**Calculated net spin moment per atom, work function and density of states near the Fermi level for films with (110) faces**

Calculations with PW91 in SIESTA give the net spin moment per atom, work function and density of states near the Fermi level of 12 films with (110) faces. The table collects the results. The structures used here come from an earlier relaxation with PBEsol.

\begin{tabular}{lrrrrr}
\hline
crystal & crystal structure & film & net moment per atom (μB) & work function (eV) & DOS within 0.2 eV of the Fermi level (states/eV per atom) \\
\hline
TiMnCo2(110) & – & 8 Å, Mn at the surface & 1.2 & 4.22 & 0.8 \\
MnRh(110) & CsCl type & 4.2 Å & 2.1 & 4.41 & 1.2 \\
MnRh2Ge(110) & Heusler & 6.4 Å & 1.1 & 4.42 & 0.7 \\
Fe2CoRh(110) & P4/mmm & 4.1 Å & 2.2 & 4.52 & 0.7 \\
FeCoNi2(110) & Pmmm & 8.0 Å & 1.4 & 4.88 & 0.9 \\
Fe3Co(110) & P4/mmm & 4.0 Å & 2.5 & 4.55 & 1.0 \\
Mn2CoNi(110) & P4/mmm & 8.1 Å & 2.1 & 4.40 & 1.1 \\
CoNiPt2(110) & Pmmm & 8.6 Å & 0.9 & 5.26 & 1.2 \\
InFeCo2(110) & Heusler & 6.2 Å & 1.4 & 4.38 & 1.0 \\
MnCoNi2B2(110) & Fmm2 & 7.2 Å & 0.6 & 4.25 & 0.7 \\
TiGaCo2(110) & – & 8 Å, Ga at the surface & 0.1 & 4.63 & 0.8 \\
FeNi(110) & P4/mmm & 10.5 Å & 1.7 & 4.42 & 0.8 \\
\hline
\end{tabular}

The work function spans a range from 4.22 eV for TiMnCo2(110) to 5.26 eV for CoNiPt2(110). Knowing the work function of a crystal in this table does not tell us much about its density of states near the Fermi level. A similar work function does not imply a similar density of states near the Fermi level. For MnRh(110) the values are 4.41 eV and 1.2 states/eV per atom. For MnRh2Ge(110) they are 4.42 eV and 0.7 states/eV per atom.